11 films with (110) faces are listed below with their surface energy, minimum direct gap and mean nearest-neighbour distance. All values were calculated with WC in SIESTA 5.4.2.

| crystal | crystal structure | film | surface energy (J/m²) | minimum direct gap (eV) | mean nearest-neighbour distance (Å) |
|---|---|---|---|---|---|
| CdCN2(110) | I-42d | 6.9 Å | 0.291 | 3.1 | 1.4712 |
| YVO4(110) | I4_1/amd | 5.0 Å | 0.842 | 3.1 | 1.8010 |
| LiAgF2(110) | Pmn2_1 | 8.5 Å | 0.247 | 1.8 | 1.9386 |
| Sr2SnO4(110) | Cmce | 5.2 Å | 1.167 | 2.2 | 2.1439 |
| CuInS2(110) | I-42d | 7.9 Å | 0.549 | 0.8 | 2.3064 |
| SnS2(110) | I-42d | 7.8 Å | 0.598 | 1.5 | 2.3708 |
| LiZnP(110) | half-Heusler | 10.2 Å | 0.780 | 1.4 | 2.4346 |
| GaAs(110) | zinc blende | 12.1 Å | 0.710 | 1.0 | 2.4583 |
| SnS(110) | Pnma | 7.5 Å | 0.430 | 1.1 | 2.6452 |
| SrTe(110) | rock salt | 9.5 Å | 0.678 | 2.1 | 3.2051 |
| K2IBr(110) | P4/mmm | 14.8 Å | 0.163 | 3.6 | 3.4411 |

No trend links the minimum direct gap to the mean nearest-neighbour distance among the listed crystals.